All the values in the table below come from calculations, not measurements: PBEsol in VASP was used to work out the static permittivity, band gap, refractive index and formation energy of 8 crystals of space group Fmm2.

| crystal | static relative permittivity | band gap (eV) | long-wavelength refractive index | formation energy (eV/atom) |
|---|---|---|---|---|
| MgZnO2 | 7.5 | 1.7 | 1.949 | −2.088 |
| Cs2SnBr3Cl3 | 6.7 | 1.6 | 1.811 | −1.500 |
| Cs2TeBr3Cl3 | 8.2 | 2.1 | 1.946 | −1.319 |
| Na4Mg2SeS3 | 6.8 | 2.6 | 1.900 | −1.095 |
| Na4Mg2Se3S | 7.1 | 2.3 | 1.960 | −1.057 |
| CsRbPt3S4 | 10.2 | 1.5 | 2.517 | −0.760 |
| Zn2AlAgSe2S2 | 9.5 | 1.4 | 2.606 | −0.688 |
| Mg2Cd2Te3Se | 9.5 | 1.3 | 2.605 | −0.663 |

The static permittivity ranges from 6.7 for Cs2SnBr3Cl3 up to 10.2 for CsRbPt3S4. In most cases, a crystal whose refractive index is higher also has a higher static permittivity. Not every pair follows this. The static permittivity of Na4Mg2Se3S (7.1) is lower than that of Cs2TeBr3Cl3 (8.2), even though Na4Mg2Se3S has a higher refractive index, 1.960 against 1.946.